## Computed lattice parameter a, maximum zone-centre phonon frequency without LO shift and formation energy for crystals of space group Pm-3m

The table below lists the lattice parameter a, maximum zone-centre phonon frequency without LO shift and formation energy of 6 crystals of space group Pm-3m, as calculated with BLYP in SIESTA 5.4.2.

| crystal | a (Å) | max. phonon at Γ, no LO shift (cm⁻¹) | formation energy (eV/atom) |
|---|---|---|---|
| Sr3MgO | 5.3553 | 188 | −1.2269 |
| Mg3ZnN | 4.3216 | 486 | −0.5287 |
| Ca3MgO | 5.0034 | 239 | −1.2899 |
| ZnNi3N | 3.8114 | 575 | −0.2092 |
| Ba3MgO | 5.6772 | 138 | −1.1622 |
| ZnCd3N | 4.6567 | 355 | 0.3950 |

The values of maximum zone-centre phonon frequency without LO shift are bounded by those of ZnNi3N and Ba3MgO, at 575 cm⁻¹ and 138 cm⁻¹ respectively. The ranking by maximum zone-centre phonon frequency without LO shift is the exact reverse of the ranking by lattice parameter a. In the series Ca3MgO 239 cm⁻¹, Sr3MgO 188 cm⁻¹, Ba3MgO 138 cm⁻¹, only one element changes, moving down a single group of the periodic table, and the maximum zone-centre phonon frequency without LO shift falls at each step. The 3 crystals that contain oxygen have a mean maximum zone-centre phonon frequency without LO shift of 188 cm⁻¹, compared with 472 cm⁻¹ for the others.